The volume per atom and formation energy of crystals of space group R3m that contain oxygen

Below are calculated values of the volume per atom and formation energy for 13 crystals of space group R3m that contain oxygen. The method is MACE-MPA-0, and the program is MACE. The mean atomic mass in the table was not calculated. It is taken from the formula.

| crystal | volume per atom (Å³) | formation energy (eV/atom) | mean atomic mass (u) |
|---|---|---|---|
| MgSc2O4 | 12.455 | -3.34 | 25.5 |
| Ba3TaNbO8 | 18.431 | -3.06 | 62.6 |
| SrZrHfPbO6 | 14.775 | -3.05 | 66.1 |
| ScTiO3 | 12.592 | -3.01 | 28.2 |
| MgTiO3 | 12.141 | -2.79 | 24.0 |
| LuGaO3 | 12.966 | -2.53 | 58.5 |
| ScBiO3 | 15.257 | -2.50 | 60.4 |
| CsKNb2O6 | 14.782 | -2.49 | 45.4 |
| MgSnO3 | 13.715 | -1.82 | 38.2 |
| InGaZnO4 | 12.208 | -1.80 | 44.8 |
| ScGe3H3O6 | 14.113 | -1.52 | 27.8 |
| CaZnPt3O8 | 12.857 | -1.21 | 63.0 |
| Li2Mg2CO | 11.449 | -0.72 | 15.1 |

The volume per atom is largest for Ba3TaNbO8, with 18.431 Å³. It is smallest for Li2Mg2CO, with 11.449 Å³. As a tendency, the volume per atom is larger in crystals whose mean atomic mass is higher. This does not hold for every pair. The tendency fails for CaZnPt3O8 and CsKNb2O6. Of the two, CaZnPt3O8 has the higher mean atomic mass, with 63.0 u against 45.4 u. But the volume per atom of CaZnPt3O8 is smaller: 12.857 Å³ against 14.782 Å³. Ba3TaNbO8 and CaZnPt3O8 have nearly the same mean atomic mass, 62.6 u and 63.0 u. Their volume per atom differs clearly, 18.431 Å³ against 12.857 Å³. The volume per atom averages 12.440 Å³ over the 4 crystals that contain magnesium. Over the rest it averages 14.220 Å³.